For 9 crystals that contain zirconium, the volume per atom and density were calculated with PBE, using Quantum ESPRESSO, and are listed below. The mean atomic mass requires no calculation. It is fixed by the formula.

```
crystal       structure  volume per atom (Å³)  density (g/cm³)  mean atomic mass (u)
ZrZn2       cubic Laves                 16.78            7.324                  74.0
YZrB4              Pmmm                 11.13            5.556                  37.2
Zr2HfTiN4        P4/mmm                 11.50            8.390                  58.1
ZrHfSe4           I-4m2                 27.24            5.949                  97.6
Zr3Hf              Pmmm                 23.07            8.137                 113.0
Zr2CuSbO6        P4/mmm                 13.84            5.563                  46.4
ZrMo3N4            P2/m                 10.60            8.521                  54.4
Zr3Hf2NbN6         P3m1                 11.74            9.521                  67.3
ZrHfC2            P-6m2                 12.79            9.538                  73.4
```

In the table, the volume per atom of ZrHfSe4 (27.24 Å³) is the largest, and that of ZrMo3N4 (10.60 Å³) the smallest. As a tendency, the crystals with the larger volumes per atom also have the higher mean atomic masses. Zr2CuSbO6 and Zr2HfTiN4 depart from this tendency. The volume per atom of Zr2CuSbO6 is larger (13.84 Å³ against 11.50 Å³), but its mean atomic mass is lower (46.4 u against 58.1 u). Averaged over the 3 crystals that contain nitrogen, the volume per atom is 11.28 Å³. For the remaining crystals it is 17.48 Å³.